**Computed change in volume per atom and distance to the site's neighbours of arsenic-doped crystals**

We calculate the change in volume per atom and distance to the site's neighbours of 14 arsenic-doped crystals with SevenNet-l3i5+D3(BJ), using SevenNet, and collect the results in the table below.

```
crystal    crystal structure                                                               defect  change in volume (%)  mean distance to neighbours (Å)
BP                     I-4m2  As-doped, +1.6% biaxial strain in the (001) plane, cell of 32 atoms                 0.773                            2.078
CsPt2Se3                R-3m                                           As-doped, cell of 24 atoms                −0.068                            2.442
CuInS2                 P-4m2                                           As-doped, cell of 32 atoms                 0.746                            2.443
GaP              zinc blende                                           As-doped, cell of 32 atoms                 0.621                            2.450
Mg6SeS5                 P3m1                                           As-doped, cell of 48 atoms                −0.014                            2.453
Ge                  P6_3/mmc                                           As-doped, cell of 36 atoms                 0.196                            2.526
W2Mo2Se7S                 Pm                                           As-doped, cell of 24 atoms                −0.194                            2.542
Mo2Te3Se                P3m1                                           As-doped, cell of 24 atoms                −0.694                            2.550
W4Te3Se5                P3m1                                           As-doped, cell of 36 atoms                −0.930                            2.560
Cd2TeSe                 P3m1                                           As-doped, cell of 36 atoms                −0.913                            2.570
TiSnSe4                 P3m1                                           As-doped, cell of 24 atoms                −0.462                            2.574
GaIn3Se3S               P3m1                                           As-doped, cell of 32 atoms                 1.092                            2.634
LaClO                 P4/nmm                                           As-doped, cell of 24 atoms                 5.975                            2.662
Sb2Se3                  Pnma                                           As-doped, cell of 40 atoms                −0.616                            2.721
```

As-doped LaClO gives the largest change in volume per atom, 5.975 %. At the other end, As-doped W4Te3Se5 gives −0.930 %. For these crystals, knowing the change in volume per atom tells us little about the distance to the site's neighbours. Averaging over the 9 crystals that contain selenium, we obtain a change in volume per atom of −0.311 %. The remaining crystals average 1.662 %.